# Computed values of mean nearest-neighbour distance and formation energy for crystals of space group I-4m2

Listed here are the mean nearest-neighbour distance and formation energy of 10 crystals of space group I-4m2, each value calculated with PET-OMat-S in UPET.

| crystal | mean nearest-neighbour distance (Å) | formation energy (eV/atom) |
|---|---|---|
| Si3GePb4C8 | 2.025 | 0.817 |
| SiPb | 2.900 | 0.575 |
| AlSb2P3 | 2.536 | 0.118 |
| Hg5TeS4 | 2.635 | -0.117 |
| Al3GaIn4As8 | 2.544 | -0.323 |
| Al3SbAs2 | 2.533 | -0.343 |
| BeCd2Te2Se | 2.600 | -0.447 |
| Cd3SeS2 | 2.595 | -0.635 |
| ScGeSbS4 | 2.637 | -0.715 |
| CeFeRuP2 | 2.458 | -0.984 |

The mean nearest-neighbour distance and the formation energy do not appear to be related in any clear way here. The formation energy of Si3GePb4C8, 0.817 eV/atom, is the highest in the table, and that of CeFeRuP2, -0.984 eV/atom, is the lowest.